Below are the ionisation energy, electron affinity and band gap of 8 films with (100) faces. All values come from optB88-vdW calculations run in CP2K. As input, the calculations used structures previously relaxed with r2SCAN.

| crystal | crystal structure | film | ionisation energy (eV) | electron affinity (eV) | band gap (eV) |
|---|---|---|---|---|---|
| HfO2(100) | P4_2/nmc | 3.6 Å | 6.65 | 2.61 | 4.040 |
| RhP2(100) | P2_1/c | 15.8 Å | 5.43 | 5.28 | 0.148 |
| Sc5InN6(100) | C2/m | 9.6 Å | 3.77 | 3.09 | 0.685 |
| ZrS2(100) | Pca2_1 | 12.8 Å | 4.56 | 3.35 | 1.208 |
| Ga5AsP3N(100) | Imm2 | 3.8 Å | 5.20 | 4.63 | 0.571 |
| GaIn4Sb5(100) | I-4m2 | 9.3 Å | 4.70 | 4.21 | 0.492 |
| HfTiO4(100) | I-4m2 | 3.9 Å | 7.50 | 3.81 | 3.687 |
| AlGa2SbAs2(100) | I-4m2 | 4.1 Å | 5.02 | 3.96 | 1.059 |

Ranked by electron affinity, RhP2(100) stands at the top with 5.28 eV and HfO2(100) at the bottom with 2.61 eV. Crystals with a larger band gap mostly have a smaller electron affinity, though not in every case. For HfTiO4(100) and Sc5InN6(100), things go the other way: HfTiO4(100) leads in band gap with 3.687 eV against 0.685 eV, but its electron affinity is larger, at 3.81 eV compared with 3.09 eV.